Using PBE+D3(BJ) in Quantum ESPRESSO 7.5, we computed the effective hole mass, effective electron mass and formation energy of 10 crystals of three elements. The table summarizes these results.

| crystal | hole mass (mₑ) | electron mass (mₑ) | formation energy (eV/atom) |
|---|---|---|---|
| LiAuI4 (P2_1/c) | 0.99 | 0.62 | -0.7351 |
| Ba3CdF8 (Pm-3m) | 3.26 | 0.57 | -3.4539 |
| BiSeCl (Pnma) | 1.14 | 0.34 | -0.7244 |
| HgSbS3 (P-1) | 0.52 | 0.21 | -0.0688 |
| AlB7As8 (Imm2) | 0.70 | 0.20 | 0.5479 |
| Ga4Se3S (P3m1) | 0.26 | 0.14 | -0.5936 |
| TlSbO2 (P4mm) | 0.79 | 0.30 | -1.0133 |
| Mg2BrCl3 (P3m1) | 0.86 | 0.36 | -1.9380 |
| AlCuBr4 (Cmmm) | 1.23 | 0.30 | -0.8965 |
| B2PN (Cmm2) | 0.47 | 0.43 | -0.2345 |

Crystals with a larger effective hole mass tend to have a lower formation energy. The trend is not strict. BiSeCl and TlSbO2 form an exception. BiSeCl leads in effective hole mass, with 1.14 mₑ against 0.79 mₑ. Its formation energy is higher nonetheless, with -0.7244 eV/atom against -1.0133 eV/atom.

The trend likewise fails for AlB7As8 and Ga4Se3S. With 0.70 mₑ against 0.26 mₑ, AlB7As8 has the larger effective hole mass. The formation energy of AlB7As8 (0.5479 eV/atom) is still higher than that of Ga4Se3S (-0.5936 eV/atom). At 0.5479 eV/atom, AlB7As8 shows the highest formation energy of the set. Ba3CdF8 shows the lowest, with -3.4539 eV/atom.